Below are 8 films with (010) faces that contain arsenic with their mean nearest-neighbour distance and surface energy. All values were calculated in MACE 0.3.16 at the MACE-MPA-0 level.

```
crystal,crystal structure,film,mean nearest-neighbour distance (Å),surface energy (J/m²)
In3SbAsP(010),Imm2,6.5 Å,2.640,0.45
AlGa2Sb2As(010),Imm2,8.5 Å,2.569,0.46
Ga3Sb2As(010),Imm2,19.3 Å,2.554,0.41
GaIn2As2P(010),Imm2,4.2 Å,2.502,0.44
AlGa4SbAs4(010),Cm,8.2 Å,2.483,0.53
Ga3AlAs4(010),Cm,10.2 Å,2.462,0.60
AlGa4As5(010),Cm,6.1 Å,2.453,0.60
CoAs(010),Pnma,5.2 Å,2.279,1.22
```

The highest surface energy in the table is that of CoAs(010) (1.22 J/m²), the lowest that of Ga3Sb2As(010) (0.41 J/m²). Where the surface energy is higher, the mean nearest-neighbour distance tends to be smaller. In3SbAsP(010) goes against this: its surface energy is higher than that of Ga3Sb2As(010) (0.45 J/m² against 0.41 J/m²), yet its mean nearest-neighbour distance of 2.640 Å is larger than the 2.554 Å of Ga3Sb2As(010). Taking only the 4 crystals that contain antimony gives a mean surface energy of 0.46 J/m². All other entries give 0.71 J/m².